Listed: bulk moduli of 7 crystals that contain zinc, computed with PBEsol+D3(BJ) in the unnamed code. The mean atomic mass is given by the chemical formula alone and was not calculated.

| crystal | mean atomic mass (u) | bulk modulus (GPa) |
|---|---|---|
| ZnTe (zinc blende) | 96 | 56 |
| CuZn (CsCl type) | 64 | 156 |
| ZnAl2O4 (spinel) | 26 | 209 |
| AuZn (CsCl type) | 131 | 162 |
| RbZnF3 (cubic perovskite) | 42 | 84 |
| ZnF2 (rutile) | 34 | 113 |
| KZnF3 (cubic perovskite) | 32 | 84 |

The bulk modulus ranges from 56 GPa for ZnTe to 209 GPa for ZnAl2O4. The bulk modulus and the mean atomic mass appear unrelated here. The 3 crystals that contain fluorine have a mean bulk modulus of 94 GPa, the others a mean of 146 GPa.